Computed surface energy, electron affinity and mean nearest-neighbour distance for films that contain germanium

The table lists the surface energy, electron affinity and mean nearest-neighbour distance of 6 films that contain germanium, calculated with LDA in Quantum ESPRESSO 7.5.

| crystal | crystal structure | film | surface energy (J/m²) | electron affinity (eV) | mean nearest-neighbour distance (Å) |
|---|---|---|---|---|---|
| BaZrGe2(100) | Pmn2_1 | 3.9 Å | 0.937 | 2.838 | 2.711 |
| Zn2GeS4(101) | I-42m | 14.0 Å | 0.502 | 4.010 | 2.220 |
| Si2Ge2SnC(11-20) | P3m1 | 3.8 Å | 1.031 | 4.533 | 2.106 |
| Si2GeN4(010) | P2_1/m | 7.4 Å | 2.851 | 5.029 | 1.696 |
| Ge3N4(0001) | P6_3/m | 4.6 Å | 2.469 | 5.873 | 1.773 |
| SiGeO4(100) | Pmn2_1 | 6.9 Å | 2.751 | 5.908 | 1.748 |

Electron affinity and mean nearest-neighbour distance are negatively correlated in this set: crystals whose electron affinity is larger mostly have a smaller mean nearest-neighbour distance. The trend does not hold for Ge3N4(0001) and Si2GeN4(010). Although the electron affinity of Ge3N4(0001), 5.873 eV, is larger than that of Si2GeN4(010), 5.029 eV, the mean nearest-neighbour distance of Ge3N4(0001) (1.773 Å) is larger than that of Si2GeN4(010) (1.696 Å). The largest electron affinity in the table belongs to SiGeO4(100) (5.908 eV), the smallest electron affinity to BaZrGe2(100) (2.838 eV).